Films that contain lead compared by minimum direct gap and ionisation energy

The minimum direct gap and ionisation energy shown here were calculated for 7 films that contain lead with GPAW at the PBE0@PBE level. The crystal structures had been relaxed with PBEsol before these calculations.

| crystal | crystal structure | film | minimum direct gap (eV) | ionisation energy (eV) |
|---|---|---|---|---|
| PbTe(110) | rock salt | 13.6 Å | 1.84 | 5.3 |
| BaPbTe2(110) | – | 10 Å, Pb at the surface | 2.00 | 6.0 |
| CdPbS2(10-10) | R-3m | 6.9 Å | 2.72 | 6.3 |
| Pb2SeS(11-20) | R-3m | 8.5 Å | 2.41 | 5.4 |
| Ca2PbF6(10-10) | P-3m1 | 6.8 Å | 7.17 | 8.3 |
| Pb4TeSe2S(100) | C2/m | 21.3 Å | 1.63 | 5.7 |
| PbF2(010) | Pnma | 7.7 Å | 6.45 | 8.1 |

No crystal in the table exceeds the ionisation energy of Ca2PbF6(10-10), 8.3 eV, and none falls below that of PbTe(110), 5.3 eV. Minimum direct gap and ionisation energy mostly change together, with larger minimum direct gaps going along with higher ionisation energies. The trend does not always hold. PbTe(110) has a larger minimum direct gap than Pb4TeSe2S(100) (1.84 eV against 1.63 eV), yet its ionisation energy is lower: 5.3 eV compared with 5.7 eV.